Crystals that contain hafnium: calculated volume per atom and formation energy

The following table gives calculated values of volume per atom and formation energy for 10 crystals that contain hafnium. The calculations were carried out in Quantum ESPRESSO at the PBEsol level. The column giving the mean atomic mass is determined by the formula of each crystal rather than by the calculations.

| crystal | structure | mean atomic mass (u) | volume per atom (Å³) | formation energy (eV/atom) |
|---|---|---|---|---|
| Hf3NbO8 | P-4m2 | 63 | 10.7 | -3.301 |
| Hf2MoN3 | I4/mmm | 82 | 10.9 | -1.444 |
| Hf2TiVO8 | P-1 | 49 | 11.2 | -3.136 |
| ZrHf5N6 | P2/m | 89 | 11.4 | -1.962 |
| KYHf2O6 | P4/mmm | 58 | 13.2 | -3.247 |
| Ba2HfNbO6 | P4/mmm | 64 | 14.0 | -3.192 |
| HfPt6Si6 | P6/mmm | 117 | 15.3 | -0.441 |
| Hf3Ti3Si4 | Amm2 | 79 | 16.2 | -0.821 |
| HfVRe | Imma | 139 | 16.2 | -0.409 |
| HfAlTlBi2 | P-4m2 | 166 | 31.0 | 0.151 |

The volume per atom spans a range from 10.7 Å³ for Hf3NbO8 up to 31.0 Å³ for HfAlTlBi2. As a rule, though not without exceptions, the crystals with a larger volume per atom are also those with a higher formation energy. One pair that departs from this trend is KYHf2O6 and Hf2MoN3. Although the volume per atom of KYHf2O6 is larger (13.2 Å³ compared with 10.9 Å³), its formation energy of -3.247 eV/atom is lower than the -1.444 eV/atom found for Hf2MoN3. In the results for Ba2HfNbO6 and ZrHf5N6, the expected ordering is broken once more, as the formation energy of Ba2HfNbO6, -3.192 eV/atom, is lower than the -1.962 eV/atom of ZrHf5N6, even though Ba2HfNbO6 has the larger volume per atom, with 14.0 Å³ compared with 11.4 Å³. For Hf3NbO8 the volume per atom is 10.7 Å³ and for Hf2MoN3 it is 10.9 Å³, so the two hardly differ, yet the formation energy amounts to -3.301 eV/atom in the first case and -1.444 eV/atom in the second.